The data cover 7 sulfur-doped crystals. Their change in volume per atom, distance to the site's neighbours and density of states near the Fermi level were computed in VASP 6.6.1 at the r2SCAN level.

\begin{tabular}{lrrrrr}
\hline
crystal & crystal structure & defect & change in volume (\%) & mean distance to neighbours (Å) & DOS within 0.4 eV of the Fermi level (states/eV per atom) \\
\hline
YSc3B8 & P6/mmm & S-doped, cell of 24 atoms & 1.8 & 1.9731 & 0.261 \\
WP2 & Cmc2\_1 & S-doped, cell of 36 atoms & 0.0 & 2.1561 & 0.164 \\
WB2 & P6\_3/mmc & S-doped, cell of 24 atoms & 2.2 & 1.9889 & 0.230 \\
YB2 & P6/mmm & S-doped, cell of 24 atoms & 1.6 & 2.1426 & 0.264 \\
ZrN & rock salt & S-doped, cell of 32 atoms & 3.1 & 2.4955 & 0.321 \\
MgAgSb & half-Heusler & S-doped, cell of 24 atoms & -1.1 & 2.7999 & 0.147 \\
VC & rock salt & S-doped, cell of 32 atoms & 3.6 & 2.3096 & 0.479 \\
\hline
\end{tabular}

S-doped VC has the largest change in volume per atom, with 3.6 %. S-doped MgAgSb has the smallest, with -1.1 %. In most cases, the crystal with the larger change in volume per atom also has the higher density of states near the Fermi level. Some pairs break this pattern. Against the trend, the density of states near the Fermi level of S-doped WB2 is lower than that of S-doped YB2, at 0.230 states/eV per atom against 0.264 states/eV per atom. This holds although the change in volume per atom of S-doped WB2 is larger, at 2.2 % against 1.6 %.